The surface energy and mean nearest-neighbour distance of films with (100) faces from calculation

The surface energy and mean nearest-neighbour distance reported here for 8 films with (100) faces are calculated values. I obtained them with SevenNet-0, as implemented in SevenNet, and list them in the table.

```
crystal         crystal structure   film  surface energy (J/m²)  mean nearest-neighbour distance (Å)
Fe3Ni2Pt(100)                Cmmm  7.3 Å                   1.75                                2.467
GaNi2Sb(100)               Pmn2_1  5.4 Å                   0.99                                2.424
GaAlP2(100)                 P-4m2  9.7 Å                   0.77                                2.353
Mo2SiC(100)                Pmn2_1  6.0 Å                   2.35                                2.113
MgZn3O4(100)                 Imm2  5.2 Å                   1.04                                1.955
VO2(100)                   rutile  9.2 Å                   0.64                                1.829
LaTaSi2O8(100)              I-4m2  6.9 Å                   0.41                                1.736
SiO2(100)                    P2_1  4.4 Å                   0.54                                1.639
```

As a rule, though not without exception, a crystal with a larger mean nearest-neighbour distance also has a higher surface energy here. An exception is GaNi2Sb(100): its mean nearest-neighbour distance of 2.424 Å is larger than that of Mo2SiC(100) (2.113 Å), but its surface energy is lower, 0.99 J/m² compared with 2.35 J/m². A further exception is found for GaAlP2(100) and MgZn3O4(100): GaAlP2(100) has the larger mean nearest-neighbour distance (2.353 Å against 1.955 Å), yet its surface energy of 0.77 J/m² is lower than the 1.04 J/m² of MgZn3O4(100).